My calculations with PBEsol in the unnamed plane-wave code gave the refractive index, transverse speed of sound, effective electron mass and Poisson's ratio of the 7 crystals that contain gallium shown in the table.

\begin{tabular}{lrrrr}
\hline
crystal & long-wavelength refractive index & transverse speed of sound (km/s) & electron mass (mₑ) & Poisson's ratio \\
\hline
Zn2GaAgS4 (I-42m) & 2.6 & 2.51 & 0.15 & 0.3343 \\
Li2Ga2Se3S (C2) & 2.4 & 2.14 & 0.25 & 0.3045 \\
Na2AlGaS4 (I-4) & 2.1 & 2.13 & 0.29 & 0.3560 \\
Li2Ga2SeS3 (C2) & 2.3 & 2.48 & 0.30 & 0.3010 \\
Cs2LiGaH6 (P-3m1) & 2.0 & 1.97 & 0.40 & 0.2113 \\
AlGa2Cu3O6 (C2/m) & 2.4 & 3.41 & 0.53 & 0.3236 \\
AlGaCu2O4 (P2/c) & 2.4 & 3.54 & 0.57 & 0.3184 \\
\hline
\end{tabular}

There is a rough trend in the table. The crystals with a higher refractive index usually also have a higher transverse speed of sound. An example that breaks the pattern is Zn2GaAgS4 compared with AlGaCu2O4. Its refractive index (2.6) is higher than that of AlGaCu2O4 (2.4), and still its transverse speed of sound (2.51 km/s) is lower than the 3.54 km/s of AlGaCu2O4. At the top of the range for refractive index is Zn2GaAgS4 with 2.6, and at the bottom is Cs2LiGaH6 with 2.0.